For 13 crystals that contain copper we compute the density of states near the Fermi level, formation energy, mean nearest-neighbour distance and density with PBE in VASP 6.6.1. The table gives the values.

| crystal | structure | DOS within 0.2 eV of the Fermi level (states/eV per atom) | formation energy (eV/atom) | mean nearest-neighbour distance (Å) | density (g/cm³) |
|---|---|---|---|---|---|
| TaCuS2 | P6_3mc | 0.0 | -0.77 | 2.31 | 7.8 |
| AlCuPt | Ima2 | 0.2 | -0.47 | 2.47 | 11.2 |
| CaCuTeO | Cmcm | 0.2 | -1.24 | 2.29 | 5.5 |
| Al2Cu2Ag | R3m | 0.3 | -0.06 | 2.63 | 6.5 |
| Al2Cu | C2/m | 0.3 | -0.09 | 2.64 | 4.4 |
| Cu2GeAsP | P4mm | 0.4 | 0.15 | 2.50 | 5.6 |
| ZnCuSn2O4 | P4mm | 0.4 | -1.09 | 2.09 | 5.4 |
| NiCu2Ag | P2/m | 0.5 | 0.14 | 2.64 | 9.2 |
| AlCu2Ir | P4/mmm | 0.5 | -0.07 | 2.56 | 10.9 |
| Co2Cu2Ag | R-3m | 0.6 | 0.16 | 2.52 | 9.1 |
| ZnCuSe2 | Pmc2_1 | 0.6 | -0.37 | 2.42 | 5.3 |
| SmCuBiO4 | I4mm | 0.7 | -1.71 | 2.17 | 8.3 |
| CoCuSe2 | P3m1 | 0.9 | -0.09 | 2.33 | 5.8 |

In most cases a higher formation energy comes with a larger mean nearest-neighbour distance. Cu2GeAsP departs from this tendency. Its formation energy is higher than that of Al2Cu (0.15 eV/atom against -0.09 eV/atom), but its mean nearest-neighbour distance is smaller (2.50 Å against 2.64 Å). Calculations with PBE usually give slightly larger volumes than measurements, and hence slightly lower densities.